# Calculated volume per atom and transverse speed of sound for crystals that contain palladium

This data set lists the volume per atom and transverse speed of sound of 9 crystals that contain palladium, all calculated with MACE-MPA-0 in MACE.

| crystal | volume per atom (Å³) | transverse speed of sound (km/s) |
|---|---|---|
| Co2Ni6Pd3Pt (Pmm2) | 12.582 | 2.743 |
| CoNiPdPt (P2/m) | 13.587 | 2.609 |
| FeNi2Pd2Pt (C2) | 13.708 | 2.594 |
| FeNiPdPt (Pmm2) | 13.768 | 2.599 |
| Ni2PdPtSiGe3 (Pm) | 14.825 | 2.375 |
| NiPd5Ge3 (Amm2) | 14.962 | 1.987 |
| NiAu2PdSi4 (Pm) | 15.126 | 1.889 |
| In2Ni3Pd (P-6m2) | 16.675 | 2.212 |
| Th2Pd (I4/mcm) | 26.519 | 1.473 |

The highest transverse speed of sound in the table belongs to Co2Ni6Pd3Pt, at 2.743 km/s. The lowest belongs to Th2Pd, at 1.473 km/s. There is a tendency, with some exceptions, for the volume per atom to be smaller in crystals where the transverse speed of sound is higher.

FeNiPdPt and FeNi2Pd2Pt go against this tendency. The transverse speed of sound of FeNiPdPt (2.599 km/s) is higher than that of FeNi2Pd2Pt (2.594 km/s), yet its volume per atom (13.768 Å³) is larger than the volume per atom of FeNi2Pd2Pt (13.708 Å³). Among the crystals, 5 contain platinum. Their mean transverse speed of sound is 2.584 km/s, compared with 1.890 km/s for the others.